# Crystals of space group R3m that contain carbon and their mean nearest-neighbour distance, density and minimum direct gap

The mean nearest-neighbour distance, density and minimum direct gap given below for 11 crystals of space group R3m that contain carbon were obtained from GFN1-xTB calculations performed with tblite. Unlike the other columns, the mean atomic mass is obtained from the formula alone and not from the calculations.

| crystal | mean nearest-neighbour distance (Å) | density (g/cm³) | mean atomic mass (u) | minimum direct gap (eV) |
|---|---|---|---|---|
| SiC3 | 1.65 | 3.21 | 16 | 3.24 |
| GeC | 2.00 | 5.66 | 42 | 3.02 |
| Si8GeSnC10 | 1.94 | 3.85 | 27 | 2.72 |
| Si6PbC7 | 1.94 | 4.53 | 33 | 2.33 |
| SiC4 | 1.63 | 3.32 | 15 | 2.19 |
| HfSi4C5 | 1.95 | 4.75 | 35 | 1.38 |
| GeC4 | 1.63 | 5.02 | 24 | 1.36 |
| ZrSi8SnC10 | 1.95 | 3.84 | 28 | 1.07 |
| Si2C3 | 1.76 | 2.94 | 18 | 1.05 |
| TiSi3C4 | 1.92 | 3.31 | 23 | 0.99 |
| TiSi6C7 | 1.93 | 3.16 | 21 | 0.82 |

There is a broad tendency for the mean atomic mass to increase with the mean nearest-neighbour distance: entries with a larger mean nearest-neighbour distance mostly show a higher mean atomic mass. The trend does not hold for Si2C3 and GeC4. The mean nearest-neighbour distance is larger for Si2C3 (1.76 Å) than for GeC4 (1.63 Å), but the mean atomic mass of Si2C3, 18 u, is lower than the 24 u of GeC4. Si6PbC7 (1.94 Å) and TiSi6C7 (1.93 Å) differ little in mean nearest-neighbour distance. Their mean atomic masses, 33 u and 21 u, are however clearly distinct.